Effective electron mass, effective hole mass, minimum direct gap and electron affinity of single layers

Calculated values of effective electron mass, effective hole mass, minimum direct gap and electron affinity for 8 single layers follow. Method: LDA, program: GPAW 26.7.0. Geometry relaxation was done separately, with PBE+D3(BJ).

| crystal | electron mass (mₑ) | hole mass (mₑ) | minimum direct gap (eV) | electron affinity (eV) |
|---|---|---|---|---|
| Mg4H2O5 | 0.8 | 0.7 | 2.71 | 1.1 |
| Sb4Se3S3 | 0.1 | 0.5 | 0.83 | 5.1 |
| Sb6Te8S | 0.1 | 0.4 | 0.87 | 4.3 |
| MgI2 | 0.8 | 0.9 | 4.15 | 2.9 |
| TiSn2S6 | 0.7 | 0.3 | 0.84 | 6.1 |
| BiSb5Te6Se3 | 0.1 | 0.2 | 0.97 | 4.4 |
| SiS2 | 0.5 | 1.4 | 3.31 | 3.5 |
| Zr2Hf2Se3S5 | 0.3 | 0.2 | 0.52 | 5.6 |

The electron affinity is largest for TiSn2S6 at 6.1 eV and smallest for Mg4H2O5 at 1.1 eV. As a rule, the entries with larger electron affinities show smaller minimum direct gaps. The trend breaks for MgI2 and Mg4H2O5. Although the electron affinity of MgI2 is larger, at 2.9 eV against 1.1 eV, its minimum direct gap of 4.15 eV is larger than the 2.71 eV of Mg4H2O5. Averaged over the 5 crystals that contain sulfur, the electron affinity is 4.9 eV. The remaining entries average 2.8 eV.